A table of volumes per atom for crystals of space group Fd-3m

Below you will find 12 crystals of space group Fd-3m, together with their volumes per atom. These numbers were calculated using SevenNet 0.13.0 and SevenNet-0. Unlike the other columns, the mean atomic mass is simply worked out from the formula of each crystal.

| crystal | volume per atom (Å³) | mean atomic mass (u) |
|---|---|---|
| Y2Ge2O7 | 11.492 | 39.6 |
| Zn3O4 | 11.193 | 37.2 |
| WS2 | 17.486 | 82.7 |
| Hf2Sb2O7 | 13.604 | 64.8 |
| Sn2Bi2O7 | 14.068 | 69.8 |
| FeNi | 11.300 | 57.3 |
| TaNbC2 | 11.341 | 74.5 |
| Sc2Os2O7 | 11.252 | 52.9 |
| Lu2Ti2O7 | 11.503 | 50.7 |
| Si3N4 | 8.443 | 20.0 |
| Fe3O4 | 11.206 | 33.1 |
| Cu3S4 | 16.578 | 45.6 |

As a rule, crystals with a larger volume per atom also have a higher mean atomic mass, though there are exceptions. Compare Cu3S4 with TaNbC2. Although Cu3S4 has the larger volume per atom of the two (16.578 Å³ and 11.341 Å³), its mean atomic mass of 45.6 u is lower than the 74.5 u of TaNbC2. The volume per atom ranges from 8.443 Å³ for Si3N4 up to 17.486 Å³ for WS2. The volume per atom of Y2Ge2O7 is 11.492 Å³, very close to the 11.341 Å³ of TaNbC2. Their mean atomic mass, on the other hand, is quite different, at 39.6 u and 74.5 u.